## Results for crystals of space group P2 that contain oxygen: lattice parameter a and minimum optical phonon frequency

This memo covers 14 crystals of space group P2 that contain oxygen. For each, lattice parameter a and minimum optical phonon frequency were calculated with MACE-MPA-0, using MACE.

| crystal | a (Å) | min. optical phonon at Γ (cm⁻¹) |
|---|---|---|
| K6BiSbO8 | 5.9229 | −30 |
| SiSnPbO6 | 5.5845 | −102 |
| HfTi2NbO8 | 5.5550 | 68 |
| Hf2TiVO8 | 5.5194 | −105 |
| ZrSiGeO6 | 5.3331 | −85 |
| GaSiGeO6 | 5.3200 | −63 |
| AlSiGeO6 | 5.2579 | −36 |
| LaScTaNbO8 | 5.1139 | 71 |
| LaTiTaNbO8 | 5.0641 | −55 |
| ZnCdW2O8 | 4.9209 | 78 |
| FeCoW2O8 | 4.8216 | 88 |
| HfTa2ZnO8 | 4.8182 | 86 |
| TaNbAl2O8 | 4.5892 | 125 |
| HfSiGePbO8 | 4.5529 | 107 |

Crystals with a higher minimum optical phonon frequency mostly have a smaller lattice parameter a. K6BiSbO8 and ZrSiGeO6 go against this. K6BiSbO8 has the higher minimum optical phonon frequency (−30 cm⁻¹ against −85 cm⁻¹), yet its lattice parameter a is larger: 5.9229 Å against 5.3331 Å. TaNbAl2O8 has the highest minimum optical phonon frequency in the table, at 125 cm⁻¹. Hf2TiVO8 has the lowest, at −105 cm⁻¹. Negative frequencies in the table are imaginary frequencies. They show that the structure is not stable in this form.